# Results for crystals of the CsCl type that contain gold, lattice parameter a and density

This table covers 9 crystals of the CsCl type that contain gold. For each, the lattice parameter a and density were computed with EAM. LAMMPS 22 Jul 2025 was used.

| crystal | a (Å) | density (g/cm³) |
|---|---|---|
| MgAu | 3.37 | 9.6 |
| AlAu | 3.27 | 10.6 |
| TiAu | 3.31 | 11.2 |
| AuMo | 3.22 | 14.6 |
| AgAu | 3.25 | 14.7 |
| CuAu | 3.07 | 14.9 |
| NiAu | 3.03 | 15.3 |
| AuPd | 3.18 | 15.7 |
| AuW | 3.24 | 18.6 |

- On the whole, the lattice parameter a is smaller in crystals whose density is higher. The trend is not without exceptions.
- Against this tendency, the lattice parameter a of AuW (3.24 Å) is larger than that of CuAu (3.07 Å), although AuW has a higher density (18.6 g/cm³ against 14.9 g/cm³).
- Of all entries, the lattice parameter a of MgAu is largest (3.37 Å). That of NiAu is smallest (3.03 Å).